The maximum atomic spin moment and density of states near the Fermi level reported here for 11 point defects in crystals that contain manganese are calculated values. They were obtained with Quantum ESPRESSO, using PBEsol.

```
crystal    crystal structure                                                defect  max. spin moment of an atom (μB)  DOS within 0.4 eV of the Fermi level (states/eV per atom)
Mn3W3C                 Fd-3m                      C interstitial, cell of 29 atoms                              0.01                                                       0.87
MnB2                  P6/mmm                      B interstitial, cell of 25 atoms                              1.90                                                       0.37
MnCoTeC               Pmn2_1                             N-doped, cell of 32 atoms                              2.03                                                       0.61
MnNiP                  P-62m                                              11.1% Se                              2.22                                                       0.67
Mn2CoNiP2             P2_1/m                                                25% Fe                              2.31                                                       0.64
TaNbMn4                F-43m                   Mn-on-Nb antisite, cell of 24 atoms                              2.61                                                       1.40
MnNi6Pd               P4/mmm                                              8.33% Zn                              3.03                                                       1.34
MnNi2Sb              Heusler                            Pd-doped, cell of 32 atoms                              3.47                                                       0.57
MnPt                  P4/mmm                            Fe-doped, cell of 32 atoms                              3.71                                                       0.68
MnPtSb          half-Heusler                   Sb-on-Pt antisite, cell of 24 atoms                              3.86                                                       0.38
CaMn2Te3               P-3m1  Te vacancy (next to 3 Ca and 3 Mn), cell of 23 atoms                              4.26                                                       0.42
```

Of the crystals listed, the Te vacancy in CaMn2Te3 has the largest maximum atomic spin moment (4.26 μB) and the C interstitial in Mn3W3C the smallest maximum atomic spin moment (0.01 μB). For the crystals in the table, the maximum atomic spin moment gives no clear indication of the density of states near the Fermi level.